**Calculated density and mean nearest-neighbour distance for crystals of three elements**

Below you will find density and mean nearest-neighbour distance of 16 crystals of three elements. The numbers come from PET-MAD-S 1.6 calculations run in UPET. Keep in mind that the mean atomic mass is taken from the formula rather than calculated.

| crystal | density (g/cm³) | mean atomic mass (u) | mean nearest-neighbour distance (Å) |
|---|---|---|---|
| Si4Ge3C (Cm) | 3.92 | 42.78 | 2.1584 |
| LiHgCl3 (cubic perovskite) | 3.60 | 62.78 | 2.8423 |
| LaPd3B (Pm-3m) | 9.23 | 93.80 | 2.3748 |
| Ta3VB4 (Cm) | 12.32 | 79.63 | 2.1060 |
| Ta5NbC6 (P-3m1) | 13.29 | 89.14 | 2.2288 |
| BaHCl (P4/nmm) | 4.14 | 57.93 | 2.8494 |
| ZnCdO2 (R3m) | 6.28 | 52.45 | 2.0155 |
| Al2GaNi2 (P3m1) | 5.94 | 48.21 | 2.4038 |
| Si12GeC3 (R3) | 3.15 | 27.86 | 1.9885 |
| Ti2Si3Ge (C2) | 4.88 | 42.10 | 2.5436 |
| TiTa3C2 (C2/m) | 12.48 | 102.46 | 2.1701 |
| HfSn3O8 (Pmmm) | 7.51 | 55.22 | 2.0645 |
| Na5Br2Cl3 (C2/m) | 2.67 | 38.11 | 2.8116 |
| GeSnTe2 (P4/mmm) | 6.24 | 111.63 | 3.0951 |
| LaTaO4 (P-4m2) | 8.54 | 63.98 | 2.1603 |
| AlCu2Ag (P-3m1) | 7.80 | 65.49 | 2.6045 |

Sorting by density mostly sorts by mean atomic mass as well: crystals with a higher density generally show a higher mean atomic mass. Ta3VB4 and GeSnTe2 are a case where it does not hold. Ta3VB4 has 12.32 g/cm³ for density and GeSnTe2 has 6.24 g/cm³, yet the mean atomic mass of Ta3VB4 is lower, at 79.63 u against 111.63 u. Even with heavier atoms, GeSnTe2 comes out less dense than Ta3VB4. That is down to volume per atom: 29.691 Å³ for GeSnTe2 versus 10.736 Å³ for Ta3VB4. Taking the 4 crystals that contain tantalum as one group, their mean density is 11.66 g/cm³, while the rest of the table averages 5.45 g/cm³. Ta5NbC6 comes out on top for density with 13.29 g/cm³, while Na5Br2Cl3 sits at the bottom with 2.67 g/cm³.